Calculated formation energy, volume per atom and maximum atomic spin moment for crystals that contain lithium

Calculations with PBE in VASP supplied the formation energy, volume per atom and maximum atomic spin moment for the 13 crystals that contain lithium listed here. Mean atomic masses follow from the chemical formulas and are therefore not computed quantities. A calculation of this type cannot establish that a crystal can be made, and some of those considered here are so far known only from theory.

| crystal | structure | formation energy (eV/atom) | volume per atom (Å³) | mean atomic mass (u) | max. spin moment of an atom (μB) |
|---|---|---|---|---|---|
| Li2NiRh2Si2 | Pbam | −0.61 | 13.5 | 47.79 | 0.00 |
| Li2NiSn2 | I4_1/amd | −0.34 | 18.3 | 62.00 | 0.00 |
| Li2CoSn2 | I4_1/amd | −0.22 | 18.4 | 62.05 | 0.00 |
| Li2Ga3Ni5 | Cmcm | −0.22 | 12.9 | 51.65 | 0.00 |
| LiNiSi4 | I4/mcm | −0.09 | 13.3 | 29.66 | 0.00 |
| Li2CuW2O8 | P-1 | −1.96 | 11.3 | 44.08 | 0.60 |
| Li3CuF6 | P2_1/c | −2.33 | 10.0 | 19.84 | 1.06 |
| Li4TlCo | Fmmm | 0.01 | 17.0 | 48.51 | 1.46 |
| Li2VSe2 | P-4m2 | −0.82 | 21.5 | 44.55 | 2.52 |
| LiCoPO4 | R-3 | −1.83 | 11.5 | 22.98 | 2.56 |
| Li2MnAg2Ge3 | Pn-3m | 0.07 | 16.8 | 62.81 | 3.98 |
| LiMnPO4 | R-3 | −2.06 | 12.2 | 22.41 | 4.49 |
| LiGd2ZnIn2 | P-6m2 | −0.39 | 24.0 | 102.74 | 6.92 |

The spread in formation energy is bounded by Li3CuF6, at −2.33 eV/atom, and Li2MnAg2Ge3, at 0.07 eV/atom. A higher formation energy usually goes along with a higher mean atomic mass, although the pattern is not strict.

The tendency does not hold everywhere. For Li4TlCo, the formation energy is 0.01 eV/atom, above the −0.39 eV/atom of LiGd2ZnIn2, but the mean atomic mass of Li4TlCo, 48.51 u, is lower than that of LiGd2ZnIn2, 102.74 u. Separating out the 3 crystals that contain oxygen gives an average formation energy of −1.95 eV/atom for this group and −0.49 eV/atom for all others.